Each row gives one of 8 crystals of space group P3m1 that contain tellurium, with the lattice parameter a, maximum zone-centre phonon frequency without LO shift and c-axis lattice thermal conductivity at 300 K calculated with r2SCAN in the unnamed plane-wave code.

| crystal | a (Å) | max. phonon at Γ, no LO shift (cm⁻¹) | c-axis lattice thermal conductivity at 300 K (W/(m K)) |
|---|---|---|---|
| ZnCdTe2 | 4.47 | 189 | 3.3 |
| Zn4Te2SeS | 4.12 | 306 | 6.6 |
| Cd3HgTe2Se2 | 4.49 | 186 | 1.2 |
| HgCdTe2 | 4.64 | 139 | 1.4 |
| MgCd5Te4Se2 | 4.53 | 270 | 3.0 |
| Cd3HgTe4 | 4.64 | 154 | 1.6 |
| Zn3CdTe2Se2 | 4.22 | 223 | 3.6 |
| ZnCd2Te3 | 4.53 | 178 | 4.6 |

- At 306 cm⁻¹, the maximum zone-centre phonon frequency without LO shift of Zn4Te2SeS is the highest in the table. That of HgCdTe2, at 139 cm⁻¹, is the lowest.
- Where the maximum zone-centre phonon frequency without LO shift is higher, the lattice parameter a is usually smaller.
- Compared with ZnCdTe2, MgCd5Te4Se2 has the higher maximum zone-centre phonon frequency without LO shift (270 cm⁻¹ against 189 cm⁻¹) and still the larger lattice parameter a (4.53 Å against 4.47 Å).
- For the 4 crystals that contain selenium, the mean maximum zone-centre phonon frequency without LO shift comes to 246 cm⁻¹. For the others it comes to 165 cm⁻¹.